Below are the lattice parameter a and band gap of 8 crystals of space group R-3m that contain nitrogen. None of these numbers are measured. They come from optB86b-vdW calculations done in VASP 6.6.1.

<table>
<tr><th>crystal</th><th>a (Å)</th><th>band gap (eV)</th></tr>
<tr><td>LaZrN2</td><td>3.38</td><td>0.000</td></tr>
<tr><td>YZrN2</td><td>3.32</td><td>0.000</td></tr>
<tr><td>LuZrN2</td><td>3.27</td><td>0.000</td></tr>
<tr><td>ScInN2</td><td>3.27</td><td>1.869</td></tr>
<tr><td>AlIn3N4</td><td>3.20</td><td>0.731</td></tr>
<tr><td>GaInN2</td><td>3.16</td><td>0.434</td></tr>
<tr><td>ScGaN2</td><td>3.12</td><td>1.446</td></tr>
<tr><td>GaAlN2</td><td>2.94</td><td>2.267</td></tr>
</table>

In most cases, a crystal whose band gap is larger has a lattice parameter a that is smaller. The trend does not hold everywhere. ScInN2 has a larger band gap than GaInN2 (1.869 eV vs. 0.434 eV), and still its lattice parameter a (3.27 Å) is larger than that of GaInN2 (3.16 Å).